Values of electron affinity, mean nearest-neighbour distance, surface energy and ionisation energy calculated for films that contain magnesium

Below are the electron affinity, mean nearest-neighbour distance, surface energy and ionisation energy of 10 films that contain magnesium, obtained from PBE calculations in GPAW.

| crystal | crystal structure | film | electron affinity (eV) | mean nearest-neighbour distance (Å) | surface energy (J/m²) | ionisation energy (eV) |
|---|---|---|---|---|---|---|
| Mg2ZnO3(001) | Immm | 18.1 Å | 2.9 | 2.0886 | 2.0 | 4.4 |
| MgSnAs2(11-20) | R3m | 6.4 Å | 4.9 | 2.5792 | 0.5 | 5.0 |
| Mg2Ge(111) | antifluorite | 14.8 Å | 2.8 | 2.7496 | 0.6 | 3.3 |
| MgZn2SeS2(100) | I-4m2 | 6.0 Å | 3.6 | 2.3606 | 0.5 | 5.8 |
| Mg2Sn(111) | antifluorite | 11.8 Å | 3.2 | 2.8898 | 0.4 | 3.4 |
| MgZnO2(11-20) | R3m | 4.9 Å | 3.4 | 1.9043 | 1.1 | 5.5 |
| SrCa2MgPb2(100) | Pmn2_1 | 5.1 Å | 2.5 | 3.0317 | 0.5 | 2.5 |
| MgSiAs2(110) | I-42d | 8.4 Å | 4.3 | 2.4074 | 0.6 | 5.1 |
| Mg2GeSe3(11-20) | P-3m1 | 3.9 Å | 3.6 | 2.5371 | 0.2 | 5.6 |
| Mg2Ti3O8(100) | C2/m | 14.6 Å | 3.2 | 1.9435 | 0.7 | 5.8 |

Crystals with a larger mean nearest-neighbour distance tend to have a lower ionisation energy. One departure from this trend concerns Mg2GeSe3(11-20) and Mg2ZnO3(001). Although the mean nearest-neighbour distance of Mg2GeSe3(11-20) is larger (2.5371 Å versus 2.0886 Å), its ionisation energy is higher (5.6 eV versus 4.4 eV). The mean nearest-neighbour distance ranges from 1.9043 Å for MgZnO2(11-20) to 3.0317 Å for SrCa2MgPb2(100).